UPET 0.3.1 calculations at the PET-OMat-S+D3(BJ) level gave the minimum optical phonon frequency and shear modulus of 10 crystals of two elements shown in the table.

| crystal | structure | min. optical phonon at Γ (cm⁻¹) | shear modulus (GPa) |
|---|---|---|---|
| ZnSe | wurtzite | 50.49 | 27.22 |
| ZrO2 | P4_2/nmc | 110.12 | 74.85 |
| InTe | C2/m | 44.21 | 14.05 |
| InTe | R3m | 35.56 | 13.03 |
| Sc4C3 | R-3m | 111.68 | 38.87 |
| CaH2 | fluorite | 727.87 | 38.17 |
| Bi2Te3 | R-3m | 37.91 | 17.72 |
| Sb2S3 | R-3m | 52.72 | 19.92 |
| GaN | wurtzite | 143.06 | 115.51 |
| Sb2Te3 | Pnma | 12.79 | 10.00 |

The shear modulus is highest for GaN (115.51 GPa) and lowest for Sb2Te3 (10.00 GPa). A higher minimum optical phonon frequency usually goes together with a higher shear modulus in this table. One exception is CaH2. Its minimum optical phonon frequency is higher than that of ZrO2 (727.87 cm⁻¹ against 110.12 cm⁻¹), but its shear modulus, 38.17 GPa, is lower than that of ZrO2, 74.85 GPa. Of the crystals in the table, 4 contain tellurium. Their mean shear modulus is 13.70 GPa, while that of the others is 52.42 GPa.